### Results for crystals that contain manganese, elastic constant C11 and volume per atom

Calculated here with PET-OMat-S in UPET: elastic constant C11 and volume per atom of 16 crystals that contain manganese, one row per crystal.

```
crystal,structure,C11 (GPa),volume per atom (Å³)
Ba2MnHgS4,P4/mmm,64.8,30.5
SrMnBiAs,I4/mmm,57.5,27.1
YMnAl,P4/nmm,105.9,20.5
LaMnCoGe2,I-4m2,158.0,18.0
CaLi3MnP3,R-3,76.1,18.0
Zr2MnAl,Heusler,158.9,17.9
MnNiGeSn,F-43m,53.9,16.5
Mn2SiSn,P-6m2,248.4,16.0
MnCoPt6,P4/mmm,269.0,14.9
LuMnCoSi2,I-4m2,210.5,14.8
MnZn2CdO4,P3m1,149.4,14.0
MnFe2CoPt2,P4/mmm,265.8,13.5
ScTaMn4,P-6m2,234.2,13.4
BaHfMn2O6,R3,237.2,13.0
Sr2MnFeO6,P4/mmm,234.3,11.8
TaMn6PtN2,P4/mmm,265.9,11.4
```

Ba2MnHgS4 has the largest volume per atom of the set, 30.5 Å³, while the smallest volume per atom is that of TaMn6PtN2, 11.4 Å³. There is a general tendency for a larger volume per atom to come with a lower elastic constant C11. Not every pair follows the tendency. The volume per atom of MnCoPt6 is larger than that of Sr2MnFeO6 (14.9 Å³ versus 11.8 Å³), while its elastic constant C11 of 269.0 GPa is higher than the 234.3 GPa of Sr2MnFeO6. A further pair goes against the trend as well. Compared with MnNiGeSn, YMnAl has the larger volume per atom, 20.5 Å³ against 16.5 Å³, but its elastic constant C11, at 105.9 GPa, is higher than the 53.9 GPa of MnNiGeSn. Among the 3 crystals that contain oxygen, the mean volume per atom comes to 12.9 Å³, while the others have a mean of 17.9 Å³.